This table contains calculated values of the volume per atom and density for 13 crystals of space group P-6m2. The calculations were made with PBE+D3(BJ) in VASP. Unlike the other values, the mean atomic mass is obtained from the formula alone.

| crystal | volume per atom (Å³) | density (g/cm³) | mean atomic mass (u) |
|---|---|---|---|
| GaInTeS | 28.0 | 5.10 | 86 |
| NbBi2SbBr2 | 25.9 | 8.48 | 132 |
| WBiBr | 22.7 | 11.54 | 158 |
| ReSnSe4 | 22.3 | 7.71 | 103 |
| Ag3BrCl2 | 22.0 | 5.96 | 79 |
| NbSbS4 | 20.2 | 4.71 | 57 |
| TaMoAs2Cl2 | 18.5 | 7.46 | 83 |
| HfW2MoS8 | 18.2 | 6.82 | 75 |
| TaReS4 | 17.9 | 7.66 | 83 |
| ReMo3S8 | 17.1 | 5.90 | 61 |
| NbMnS4 | 17.0 | 4.49 | 46 |
| SnC3 | 15.7 | 4.10 | 39 |
| GeC7 | 10.9 | 2.99 | 20 |

The density ranges from 2.99 g/cm³ for GeC7 to 11.54 g/cm³ for WBiBr. The mean atomic mass mostly increases along with the density. An exception is HfW2MoS8: its density is higher than that of GaInTeS (6.82 g/cm³ against 5.10 g/cm³), yet its mean atomic mass is lower (75 u against 86 u). Although the atoms of GaInTeS are heavier on average than those of HfW2MoS8, its density is lower. The atoms of GaInTeS take up more room: 28.0 Å³ per atom, against 18.2 Å³. The mean density is 8.66 g/cm³ for the 3 crystals that contain bromine and 5.69 g/cm³ for all others in the table.